### Crystals with the hcp structure: calculated mean nearest-neighbour distance, Fermi velocity, lattice parameter c and density of states near the Fermi level

The table lists mean nearest-neighbour distance, Fermi velocity, lattice parameter c and density of states near the Fermi level for 10 crystals with the hcp structure, all calculated at the PBEsol level with Quantum ESPRESSO 7.5.

```
crystal  mean nearest-neighbour distance (Å)  mean Fermi velocity (×10⁵ m/s)   c (Å)  DOS within 0.2 eV of the Fermi level (states/eV per atom)
Bi                                    3.4704                            12.4  5.7625                                                        0.6
V                                     2.5753                             3.3  4.6318                                                        1.7
Sb                                    3.2671                            11.2  5.2206                                                        0.7
La                                    3.6573                             3.6  5.9659                                                        1.8
Os                                    2.6687                             8.0  4.3089                                                        0.6
Sr                                    4.1924                             2.5  6.8894                                                        1.4
Na                                    3.6879                            10.6  6.1947                                                        0.5
Cr                                    2.4583                             3.2  4.3906                                                        1.5
Ge                                    2.9127                            14.5  4.9976                                                        0.4
Rh                                    2.6661                             3.9  4.3335                                                        1.6
```

At 1.8 states/eV per atom, the density of states near the Fermi level of La is the highest in the set, while Ge sits at the bottom with 0.4 states/eV per atom. In general, the density of states near the Fermi level falls as the Fermi velocity rises, with a few departures. Compare La with Sr. The Fermi velocity of La is 3.6 ×10⁵ m/s, that of Sr 2.5 ×10⁵ m/s, and yet the density of states near the Fermi level of La (1.8 states/eV per atom) is higher than that of Sr (1.4 states/eV per atom).